The table lists lattice parameter c, volume per atom and band gap for 12 crystals of space group I-42d that contain tellurium. All values were calculated with PBEsol in the unnamed code.

```
crystal   c (Å)  volume per atom (Å³)  band gap (eV)
Tl2GeTe  13.150                  34.5           0.00
HgCdTe2  13.011                  34.3           0.00
In2GeTe  12.765                  32.3           0.00
Lu2SnTe  14.277                  38.2           0.19
Ga2GeTe  11.909                  26.3           0.24
Lu2GeTe  13.291                  34.5           0.33
Sc2GeTe  12.796                  31.0           0.40
YCuTe2   12.494                  31.9           1.02
AlAgTe2  12.110                  29.9           1.10
AlCuTe2  11.943                  26.8           1.14
NaGaTe2  10.290                  33.0           1.44
MgZnTe2  12.397                  30.6           1.77
```

14.277 Å for Lu2SnTe is the largest lattice parameter c listed. The smallest is 10.290 Å, for NaGaTe2. As a rule, where the volume per atom is larger, the lattice parameter c is larger too. NaGaTe2 and MgZnTe2 go against this. NaGaTe2 has the larger volume per atom (33.0 Å³ against 30.6 Å³), yet its lattice parameter c is smaller: 10.290 Å against 12.397 Å. Down the group the lattice parameter c climbs without a break: Ga2GeTe 11.909 Å, In2GeTe 12.765 Å, Tl2GeTe 13.150 Å.